### Calculated ionisation energy, mean nearest-neighbour distance, surface energy and minimum direct gap of films that contain tin

The table below lists the ionisation energy, mean nearest-neighbour distance, surface energy and minimum direct gap of 15 films that contain tin. All values were calculated with PBE in the unnamed code.

| crystal | crystal structure | film | ionisation energy (eV) | mean nearest-neighbour distance (Å) | surface energy (J/m²) | minimum direct gap (eV) |
|---|---|---|---|---|---|---|
| HgSnCO(11-20) | R3m | 10.9 Å | 5.323 | 2.056 | 0.929 | 0.40 |
| Sn4PbTe2S3(11-20) | R3m | 6.5 Å | 4.398 | 2.697 | 0.303 | 0.60 |
| SnPb4Te2S3(010) | I4mm | 6.2 Å | 3.877 | 2.812 | 0.060 | 0.61 |
| Sn4PbTe4Se(100) | I4mm | 9.0 Å | 4.584 | 2.965 | 0.163 | 0.61 |
| GeSnTeSe(11-20) | R3m | 10.6 Å | 4.657 | 2.703 | 0.272 | 0.70 |
| SnPbTeS(11-20) | R3m | 11.0 Å | 4.435 | 2.766 | 0.282 | 0.73 |
| SnPb2Te2Se(10-10) | P-3m1 | 7.8 Å | 4.726 | 2.976 | 0.282 | 0.79 |
| SnPbTe2(010) | C2/m | 4.6 Å | 4.514 | 3.004 | 0.156 | 0.93 |
| CdSn2O3(100) | C2/m | 4.6 Å | 4.398 | 2.108 | 0.573 | 1.02 |
| SnSe2(110) | I-42d | 22.3 Å | 6.119 | 2.545 | 0.414 | 1.08 |
| SnS2(110) | I-42d | 13.0 Å | 6.574 | 2.385 | 0.489 | 1.46 |
| Mg2Zn3SnSe3S3(10-10) | P31m | 12.1 Å | 5.021 | 2.435 | 0.214 | 1.54 |
| Mg2SnO4(100) | Pbam | 5.2 Å | 6.603 | 1.968 | 1.415 | 2.17 |
| SnSiO4(100) | I-4 | 10.5 Å | 7.964 | 1.702 | 0.706 | 2.50 |
| Tl2SnCl6(111) | Fm-3m | 17.8 Å | 7.338 | 2.680 | 0.026 | 2.55 |

The surface energy ranges from 0.026 J/m² for Tl2SnCl6(111) to 1.415 J/m² for Mg2SnO4(100). When the crystals are compared in pairs, the one with the higher surface energy usually has the smaller mean nearest-neighbour distance. Not all crystals follow the trend, as SnPb2Te2Se(10-10) and Tl2SnCl6(111) show. The surface energy is higher for SnPb2Te2Se(10-10) (0.282 J/m² versus 0.026 J/m²), but the mean nearest-neighbour distance of SnPb2Te2Se(10-10), 2.976 Å, is larger than that of Tl2SnCl6(111), 2.680 Å. The table can be split into the 4 crystals that contain oxygen and the rest. The mean surface energy is 0.906 J/m² for the first group and 0.242 J/m² for the second.